## Calculated mean nearest-neighbour distance and surface energy in films that contain nickel

Calculations with SevenNet-l3i5 in SevenNet gave mean nearest-neighbour distance and surface energy for 9 films that contain nickel. The table collects the results.

```
crystal        crystal structure   film  mean nearest-neighbour distance (Å)  surface energy (J/m²)
NiAsSe(001)                P2_13  8.8 Å                                 2.37                   0.40
NiPdTe4(010)                C2/m  8.0 Å                                 2.56                   0.43
Ni2Ge3(10-10)              P-3m1  7.0 Å                                 2.36                   0.76
NiRuGe2(001)                P2_1  4.7 Å                                 2.47                   0.87
NiGe(100)                   Pnma  5.4 Å                                 2.35                   1.14
TiNiSi2(100)              Pmn2_1  5.7 Å                                 2.41                   1.30
CoNiSi4(100)                Pmmn  7.5 Å                                 2.32                   1.38
Ni3Pt(111)            Cu3Au type  8.3 Å                                 2.53                   1.90
TiNi2W(110)               P4/mmm  5.6 Å                                 2.57                   2.18
```

The mean nearest-neighbour distance is largest for TiNi2W(110) (2.57 Å). It is smallest for CoNiSi4(100) (2.32 Å). No clear link between the mean nearest-neighbour distance and the surface energy appears in these data. Compare NiPdTe4(010) and TiNi2W(110). Their mean nearest-neighbour distance is almost equal: 2.56 Å and 2.57 Å. Their surface energy is not: 0.43 J/m² and 2.18 J/m².